This table covers 6 point defects in crystals that contain tantalum. For each crystal it gives the change in volume per atom, density of states near the Fermi level and distance to the site's neighbours. The values come from calculations with PBE+D3(BJ), run in GPAW 26.7.0.

| crystal | crystal structure | defect | change in volume (%) | DOS within 0.4 eV of the Fermi level (states/eV per atom) | mean distance to neighbours (Å) |
|---|---|---|---|---|---|
| TaW3Se8 | Pmm2 | 12.5% Bi | 3.98 | 0.253 | 2.993 |
| TaMoS4 | P-6m2 | 6.25% As | 0.36 | 0.369 | 2.639 |
| TaNbW2S8 | Pmm2 | 6.25% Bi | 1.62 | 0.384 | 2.990 |
| TaWS4 | P-6m2 | Sb-doped, cell of 24 atoms | 4.05 | 0.439 | 2.569 |
| TaSe2 | P6_3/mmc | Cl-doped, cell of 24 atoms | -0.45 | 0.565 | 2.590 |
| TaSeS | P3m1 | 6.25% As | -0.29 | 0.653 | 2.625 |

The distance to the site's neighbours ranges from 2.569 Å for Sb-doped TaWS4 to 2.993 Å for TaW3Se8 with 12.5% Bi. The table shows a tendency. The density of states near the Fermi level mostly falls as the distance to the site's neighbours grows. Compare TaSeS with 6.25% As with Sb-doped TaWS4. The distance to the site's neighbours is larger for TaSeS with 6.25% As (2.625 Å against 2.569 Å). The density of states near the Fermi level is higher for TaSeS with 6.25% As (0.653 states/eV per atom against 0.439 states/eV per atom). This runs against the tendency.